## Listing of maximum gap near the Fermi level, outward shift of the neighbours, maximum shift of a host atom and defect formation energy for oxygen vacancies in crystals that contain oxygen

Runs with rev-vdW-DF2 in VASP 6.6.1 give the maximum gap near the Fermi level, outward shift of the neighbours, maximum shift of a host atom and defect formation energy of 10 oxygen vacancies in crystals that contain oxygen shown below.

| crystal | crystal structure | defect | max. gap near the Fermi level (eV) | mean outward shift of neighbours (Å) | max. shift of a host atom (Å) | defect formation energy (eV) |
|---|---|---|---|---|---|---|
| MgO | rock salt | O vacancy, cell of 31 atoms | 3.2 | 0.01 | 0.0 | 7.250 |
| GeSnO2 | P4/nmm | O vacancy (next to 4 Ge), cell of 31 atoms | 0.3 | 0.00 | 0.1 | 4.194 |
| BiClO | P4/nmm | O vacancy, cell of 23 atoms | 1.6 | -0.03 | 0.3 | 4.071 |
| AlHO2 | Cmc2_1 | O vacancy (4-fold site), cell of 31 atoms | 3.4 | -0.03 | 0.1 | 7.256 |
| MgSnO2 | Pm | O vacancy (site 4 of 6), cell of 23 atoms | 0.2 | -0.05 | 0.3 | 4.231 |
| PbO | P4/nmm | O vacancy, cell of 31 atoms | 0.4 | -0.06 | 0.1 | 3.657 |
| Mg2CdSnO4 | Pm | O vacancy (next to 1 Cd, 1 Mg and 2 Sn), cell of 31 atoms | 0.5 | -0.09 | 0.5 | 3.311 |
| Hg2SO4 | P2/c | O vacancy (site 1 of 2), cell of 27 atoms | 2.0 | -0.32 | 1.2 | 2.361 |
| ZnCdH4O4 | P2/m | O vacancy (3-fold site), cell of 29 atoms | 2.7 | -0.89 | 1.1 | 3.233 |
| As3H5O10 | P-1 | O vacancy (site 2 of 5), cell of 35 atoms | 3.3 | -0.94 | 1.0 | 2.794 |

Of all entries, the O vacancy in AlHO2 has the largest maximum gap near the Fermi level, 3.4 eV, and the O vacancy in MgSnO2 the smallest, 0.2 eV. The table shows no consistent connection between outward shift of the neighbours and maximum gap near the Fermi level. All defects here carry no charge, and their energies assume exchange of atoms with the pure elements.